Calculations with r2SCAN in VASP give the density of states near the Fermi level, degree of spin polarisation near the Fermi level and volume per atom for each of the 13 crystals that contain nickel in the table.

\begin{tabular}{lrrr}
\hline
crystal & DOS within 0.2 eV of the Fermi level (states/eV per atom) & degree of spin polarisation (\%) & volume per atom (Å³) \\
\hline
ErNiSb (half-Heusler) & 2.09 & 98.9 & 20.67 \\
CoNi3 (R-3m) & 1.07 & 74.2 & 10.56 \\
Fe3CoNiPt (P4mm) & 0.92 & 70.8 & 12.32 \\
FeNi (R-3m) & 0.91 & 70.0 & 11.19 \\
Co4NiCu2Pt (P2/m) & 0.83 & 67.7 & 11.74 \\
Fe2Ni (Cmme) & 0.80 & 67.0 & 11.35 \\
Co6NiPd (Pmm2) & 0.80 & 66.0 & 11.29 \\
Fe4Co3Ni (Cmmm) & 0.76 & 65.6 & 11.43 \\
GaNi3 (Cu3Au type) & 0.59 & 61.5 & 11.09 \\
Zn2Ni5Cu (I4/mmm) & 0.77 & 55.5 & 11.17 \\
LuNi5 (P6/mmm) & 0.75 & 54.2 & 12.95 \\
NiPd (R-3m) & 0.57 & 49.5 & 13.17 \\
MnFeNi3Pt3 (P-4m2) & 0.42 & 31.8 & 13.06 \\
\hline
\end{tabular}

Of the crystals in the table, ErNiSb has the highest degree of spin polarisation near the Fermi level (98.9 %) and MnFeNi3Pt3 has the lowest degree of spin polarisation near the Fermi level (31.8 %). The degree of spin polarisation near the Fermi level mostly follows the density of states near the Fermi level: crystals with a higher density of states near the Fermi level generally show a higher degree of spin polarisation near the Fermi level. Not every pair follows the tendency. Zn2Ni5Cu has the higher density of states near the Fermi level (0.77 states/eV per atom, compared with 0.76 states/eV per atom for Fe4Co3Ni), yet its degree of spin polarisation near the Fermi level is lower (55.5 %, compared with 65.6 %).